For 17 point defects in crystals that contain indium, the change in volume per atom and distance to the site's neighbours come from calculations with PET-OMat-S in UPET 0.3.1. The table collects them.

```
crystal	crystal structure	defect	change in volume (%)	mean distance to neighbours (Å)
In2Au	antifluorite	Mn-doped, cell of 24 atoms	-0.652	2.755
InAlN2	P3m1	25% S	13.318	2.569
Ba3In2O6	I4/mmm	8.33% F	1.063	2.390
Al3In3SbAs3P2	P31m	Zn-doped, cell of 36 atoms	-0.115	2.526
InP	wurtzite	5.56% Ge	0.865	2.604
YGa6InN8	P-42m	Zn-doped, cell of 32 atoms	0.521	2.079
In2O3	Ia-3	Ga-doped, cell of 40 atoms	-1.584	2.069
Y2Sc2InN5	I4/mmm	4% C	0.429	2.343
AlGa2InAs4	Pm	Ge-doped, cell of 32 atoms	0.610	2.525
Sc2GaInO6	R3	Pb-doped, cell of 40 atoms	3.053	2.288
AlIn2AsP2	P3m1	Zn-doped, +1.5% biaxial strain in the (0001) plane, cell of 24 atoms	-0.036	2.498
Al4GaInN6	Cm	5.56% S	3.139	2.301
In4BSb3As2	R3m	Pb-doped, cell of 30 atoms	0.959	2.913
GaInAsP	Cm	Si-doped, cell of 24 atoms	-0.385	2.512
Y3Sc3InN7	R3m	Pb-doped, cell of 42 atoms	1.600	2.466
Sc2GaInN4	R-3m	Sn-doped, cell of 32 atoms	1.903	2.244
Zr2InCo2	P4/mbm	12.5% Na	0.944	2.832
```

The largest distance to the site's neighbours belongs to Pb-doped In4BSb3As2, at 2.913 Å. The smallest belongs to Ga-doped In2O3, at 2.069 Å. The data give no clear trend between the change in volume per atom and the distance to the site's neighbours. Of the crystals in the table, 3 contain oxygen. They average 2.249 Å in distance to the site's neighbours. The remaining crystals average 2.512 Å.